Computed net spin moment per atom and density of crystals of space group Pmm2

Using VASP with PBE, the net spin moment per atom and density were calculated for 6 crystals of space group Pmm2, and the table below presents them side by side.

| crystal | net moment per atom (μB) | density (g/cm³) |
|---|---|---|
| CsTiSeO | 0.2 | 4.15 |
| Ni2AuPd | 0.4 | 12.41 |
| Co2Ni2PdPt3 | 0.9 | 14.34 |
| CoNiGe2 | 0.1 | 8.33 |
| Fe2CoPt3Rh2 | 1.2 | 14.34 |
| MnAuIr2 | 0.8 | 17.42 |

The table suggests that the density follows the net spin moment per atom in the same direction, so that a larger net spin moment per atom generally goes along with a higher density. Fe2CoPt3Rh2 and MnAuIr2 run against this tendency. Fe2CoPt3Rh2 has the larger net spin moment per atom (1.2 μB against 0.8 μB), while its density of 14.34 g/cm³ is lower than the 17.42 g/cm³ of MnAuIr2.